## Computed formation energy and minimum direct gap of crystals that contain tellurium

For 19 crystals that contain tellurium, the formation energy and minimum direct gap were computed at the PBE level with CP2K. The values are given in the table.

```
crystal,formation energy (eV/atom),minimum direct gap (eV)
Y6TeO12 (R-3),-3.073,2.130
Mg6Te2SeS3 (P3m1),-1.117,1.219
YInTe3 (Cc),-0.882,0.557
MgCd4TeS4 (I-4m2),-0.776,0.631
Zn3TeSeS (P3m1),-0.672,0.259
Pb6Te2SeS3 (C2/m),-0.536,0.421
Cd7Te5Se2 (R3m),-0.506,0.228
Cd3Te2Se (P3m1),-0.504,0.211
Pb4TeSeS2 (Cmmm),-0.480,0.233
SnPb4Te2Se3 (R3m),-0.466,0.327
Bi2Te2O (P4/nmm),-0.465,0.687
SnPb4Te4Se (R3m),-0.421,0.463
SnPbTeS (R3m),-0.392,0.207
Sn4PbTe4Se (I4mm),-0.324,0.253
CdPbTe2 (R3m),-0.322,1.286
GePbTeS (Pmmn),-0.283,0.306
Ge2Sn4Te5Se (P3m1),-0.235,0.401
V3GeTe5Se (Fmm2),-0.222,0.445
Ge2SnTe2Se (P3m1),-0.213,0.537
```

We found no systematic connection between the minimum direct gap and the formation energy here. The formation energy ranged from -3.073 eV/atom for Y6TeO12 to -0.213 eV/atom for Ge2SnTe2Se.